The table below lists work function and density of states near the Fermi level for 14 films that contain germanium, all calculated with WC in SIESTA 5.4.2. We did not relax the structures in this step. That had already been done with PBE.

| crystal | crystal structure | film | work function (eV) | DOS within 0.2 eV of the Fermi level (states/eV per atom) |
|---|---|---|---|---|
| ZnGeAsP(11-20) | R3m | 6.0 Å | 5.1 | 0.42 |
| GeAs(100) | I4mm | 13.1 Å | 4.8 | 0.45 |
| PdPtGe2(010) | Pmc2_1 | 12.5 Å | 4.7 | 0.50 |
| WSiGe(100) | I4mm | 4.9 Å | 4.7 | 0.49 |
| NiPtSiGe(100) | Pmn2_1 | 7.1 Å | 4.6 | 0.45 |
| Ni2SiGe(010) | P2_1/m | 6.8 Å | 4.5 | 0.44 |
| Si2GeC(11-20) | R3m | 6.9 Å | 4.4 | 0.29 |
| VWSi2Ge2(010) | Cmmm | 16.1 Å | 4.4 | 0.49 |
| Ni2Ge3(10-10) | P-3m1 | 7.0 Å | 4.4 | 0.57 |
| MnGeSn(100) | P4/nmm | 8.6 Å | 4.4 | 0.68 |
| Ti3ZnAg2Ge3(10-10) | – | 12 Å, Zn at the surface | 3.8 | 0.68 |
| Ti3CoPd2Ge3(010) | Amm2 | 5.7 Å | 3.8 | 0.94 |
| Ti3Ag2PdGe3(10-10) | – | 12 Å, Pd at the surface | 3.6 | 0.73 |
| Ti3TlAg2Ge3(10-10) | – | 12 Å, Tl at the surface | 3.4 | 0.89 |

Sorting by density of states near the Fermi level mostly sorts by work function in reverse: crystals with a higher density of states near the Fermi level generally show a smaller work function. PdPtGe2(010) and Si2GeC(11-20) are a case where it does not hold. PdPtGe2(010) has 0.50 states/eV per atom for density of states near the Fermi level and Si2GeC(11-20) has 0.29 states/eV per atom, yet the work function of PdPtGe2(010) is larger, at 4.7 eV against 4.4 eV. For work function, the range runs from 3.4 eV for Ti3TlAg2Ge3(10-10) up to 5.1 eV for ZnGeAsP(11-20).